Point defects in crystals that contain potassium, calculated change in volume per atom, gap between filled and empty levels, distance to the site's neighbours and maximum atomic spin moment

For 10 point defects in crystals that contain potassium, the change in volume per atom, gap between filled and empty levels, distance to the site's neighbours and maximum atomic spin moment were computed at the PBE level in GPAW and are listed here.

```
crystal,crystal structure,defect,change in volume (%),gap between filled and empty levels (eV),mean distance to neighbours (Å),max. spin moment of an atom (μB)
K2Te,antifluorite,"Sb-doped, cell of 24 atoms",0.9,0.000,3.6089,0.3
K2MnTe2,Ibam,12.5% Sb,-0.3,0.000,2.6674,4.1
KAgGeF6,F-43m,"Al-doped, cell of 36 atoms",-4.3,0.000,1.8641,0.2
K4I3Cl,Pm-3m,"Te-doped, cell of 32 atoms",1.6,0.000,3.7625,0.3
K2PtBr4,P4/mmm,"12.5% Se, +2.4% biaxial strain in the (001) plane",-1.2,0.177,2.3643,0.3
KIO4,I4_1/a,"S-doped, cell of 24 atoms",-2.0,0.183,1.4953,0.2
K2AgAs,Cmcm,25% Sn,4.9,0.194,2.7188,0.2
K4Br3Cl,Pm-3m,"Se-doped, cell of 32 atoms",0.5,0.210,3.3472,0.3
CsK3Br4,Im-3m,"Te-doped, cell of 32 atoms",1.6,0.241,3.6936,0.3
KAs4ClO6,P6/mmm,"Si-doped, cell of 36 atoms",-0.5,1.559,1.6738,0.3
```

The 3 crystals that contain chlorine had a mean gap between filled and empty levels of 0.590 eV, the others one of 0.114 eV. No clear trend linked the change in volume per atom to the gap between filled and empty levels in this set of crystals.